For 9 crystals that contain iodine, we calculated volume per atom and shear modulus with optB88-vdW, using CP2K 2026.2. The results are given in the following table.

<table>
<tr><th>crystal</th><th>structure</th><th>volume per atom (Å³)</th><th>shear modulus (GPa)</th></tr>
<tr><td>CsGeI2Br</td><td>Pmmm</td><td>40.1</td><td>10</td></tr>
<tr><td>CdIBr</td><td>P3m1</td><td>33.3</td><td>9</td></tr>
<tr><td>AuI</td><td>P4_2/ncm</td><td>33.1</td><td>8</td></tr>
<tr><td>SnIBr</td><td>P3m1</td><td>38.7</td><td>7</td></tr>
<tr><td>Cs2PtI6</td><td>Fm-3m</td><td>42.2</td><td>7</td></tr>
<tr><td>Rb4IBr3</td><td>Pm-3m</td><td>43.3</td><td>7</td></tr>
<tr><td>Cs2HfI6</td><td>Fm-3m</td><td>44.4</td><td>7</td></tr>
<tr><td>Rb4I3Br</td><td>Pm-3m</td><td>47.5</td><td>6</td></tr>
<tr><td>Cs2SnI6</td><td>Fm-3m</td><td>45.4</td><td>6</td></tr>
</table>

When the crystals are compared pairwise, the one with the higher shear modulus mostly has the smaller volume per atom. Not every pair follows the rule. For CsGeI2Br the shear modulus is 10 GPa and for AuI it is 8 GPa, yet the volume per atom of CsGeI2Br (40.1 Å³) is larger than that of AuI (33.1 Å³).